**Maximum gap near the Fermi level and maximum atomic spin moment of point defects in crystals that contain oxygen**

For 7 point defects in crystals that contain oxygen I calculated the maximum gap near the Fermi level and maximum atomic spin moment with DD-r2SCANH, using the unnamed plane-wave code, and collected the results below. The geometries used here were relaxed with r2SCAN first.

| crystal | crystal structure | defect | max. gap near the Fermi level (eV) | max. spin moment of an atom (μB) |
|---|---|---|---|---|
| SrMoO4 | I4_1/a | K-doped, cell of 48 atoms | 5.5 | 0.13 |
| HfO2 | Pca2_1 | 6.25% Y | 6.1 | 0.13 |
| Ag3SeNO3 | R3c | Br-doped, cell of 32 atoms | 1.5 | 0.28 |
| CaTiGeO5 | C2/c | Ta-doped, cell of 32 atoms | 3.8 | 0.61 |
| GeO2 | P3_121 | Zn-doped, cell of 27 atoms | 2.9 | 0.76 |
| SrSc2O4 | Cmcm | Sc vacancy, cell of 41 atoms | 1.9 | 0.86 |
| CaFeSeO | Pnma | Ca vacancy, cell of 31 atoms | 0.7 | 3.67 |

Maximum gap near the Fermi level and maximum atomic spin moment tend to move in opposite directions here. The crystals with a larger maximum gap near the Fermi level mostly show a smaller maximum atomic spin moment. Compare Zn-doped GeO2 and Br-doped Ag3SeNO3: Zn-doped GeO2 has a maximum gap near the Fermi level of 2.9 eV and Br-doped Ag3SeNO3 one of 1.5 eV, so Zn-doped GeO2 has the larger maximum gap near the Fermi level. Its maximum atomic spin moment is larger, though: 0.76 μB for Zn-doped GeO2, 0.28 μB for Br-doped Ag3SeNO3. HfO2 with 6.25% Y has the largest maximum gap near the Fermi level in the table at 6.1 eV, and the Ca vacancy in CaFeSeO the smallest at 0.7 eV.